Exercise: volume per atom and formation energy across crystals of space group P6_3/mmc

Using GPAW with PBE, volume per atom and formation energy were computed for 12 crystals of space group P6_3/mmc, and these values make up the table below. Keep in mind that the mean atomic mass follows from the formula alone.

```
crystal  volume per atom (Å³)  formation energy (eV/atom)  mean atomic mass (u)
BaO                    25.590                      -2.458                    77
NaNbO2                 11.125                      -2.244                    37
BaS                    40.319                      -2.011                    85
BaZrTe3                34.884                      -1.179                   122
SrZrTe3                33.742                      -1.027                   112
SrTiTe3                31.037                      -0.934                   104
TiCrN2                  9.255                      -0.913                    32
CaZrTe3                32.658                      -0.854                   103
CsCuI3                 38.946                      -0.772                   115
SrSnTe3                34.567                      -0.523                   118
ZrNb2C                 16.410                      -0.338                    72
Ni2Mo                  12.263                      -0.008                    71
```

As a rule, though not without exceptions, a larger volume per atom goes together with a higher mean atomic mass in this table. Compare BaS with SrZrTe3. With 40.319 Å³ against 33.742 Å³, BaS has the larger volume per atom, and still its mean atomic mass is lower: 85 u against 112 u. Consider the series CaZrTe3 32.658 Å³, SrZrTe3 33.742 Å³, BaZrTe3 34.884 Å³. One element is replaced by the next heavier member of its group each time, and each step raises the volume per atom. The volume per atom ranges from 9.255 Å³ for TiCrN2 up to 40.319 Å³ for BaS. Among the crystals, 5 contain tellurium. Their mean volume per atom is 33.378 Å³, while that of the others is 21.987 Å³.